Computed mean nearest-neighbour distance, band gap and lattice parameter c of crystals of space group I4mm

For 8 crystals of space group I4mm, the mean nearest-neighbour distance, band gap and lattice parameter c were calculated at the PBE+D3(BJ) level in GPAW 26.7.0. The results are tabulated below.

\begin{tabular}{lrrr}
\hline
crystal & mean nearest-neighbour distance (Å) & band gap (eV) & c (Å) \\
\hline
InAuSn & 2.991 & 0.0 & 12.447 \\
YBiTeO2 & 2.488 & 0.9 & 12.459 \\
CdSnO2 & 2.172 & 0.7 & 9.673 \\
Fe4Te3S & 2.374 & 0.0 & 12.180 \\
MgSnO2 & 2.064 & 1.9 & 9.219 \\
ZrGePb2O6 & 2.078 & 2.6 & 8.009 \\
MgSn3O4 & 2.087 & 1.3 & 9.193 \\
InCuSn & 2.840 & 0.0 & 12.257 \\
\hline
\end{tabular}

As a rule, where the mean nearest-neighbour distance was larger, the lattice parameter c was larger too. InAuSn and YBiTeO2 went against this trend. InAuSn had the larger mean nearest-neighbour distance of the two (2.991 Å against 2.488 Å), yet its lattice parameter c was smaller: 12.447 Å against 12.459 Å. The mean nearest-neighbour distance was largest for InAuSn (2.991 Å) and smallest for MgSnO2 (2.064 Å). The PBE+D3(BJ) band gaps were expected to be somewhat smaller than measured ones, as is usual for this method.